For 9 crystals that contain phosphorus, the densities of states near the Fermi level have been calculated with LDA, using FLEUR. The results are collected in the table below. Prior to these calculations, the crystal structures had been relaxed with r2SCAN. The mean atomic mass listed in the table is not a result of the calculations but follows directly from the chemical formula.

```
crystal,DOS within 0.2 eV of the Fermi level (states/eV per atom),mean atomic mass (u)
LaIrP (I4_1md),0.64,120.70
Ba3P (P6_3/mcm),1.19,110.74
TaNb2P3 (Immm),0.68,76.61
Cd2Cu2AsP (P-6m2),0.29,76.30
Nb4AsP3 (Pmm2),0.16,67.43
Zn3P2 (Pn-3m),0.15,51.62
Mg2Cu2AsP (P-6m2),0.11,46.93
Li4PbP2 (R-3m),0.33,42.42
Zn2PH (P-6m2),0.09,40.69
```

Of the crystals in the table, Ba3P has the highest density of states near the Fermi level, at 1.19 states/eV per atom, and Zn2PH the lowest, at 0.09 states/eV per atom. Where the mean atomic mass is higher, the density of states near the Fermi level is usually higher too. The comparison of Nb4AsP3 with Li4PbP2 runs against this tendency. Although the mean atomic mass of Nb4AsP3 is higher, at 67.43 u compared with 42.42 u, its density of states near the Fermi level of 0.16 states/eV per atom is lower than the 0.33 states/eV per atom of Li4PbP2.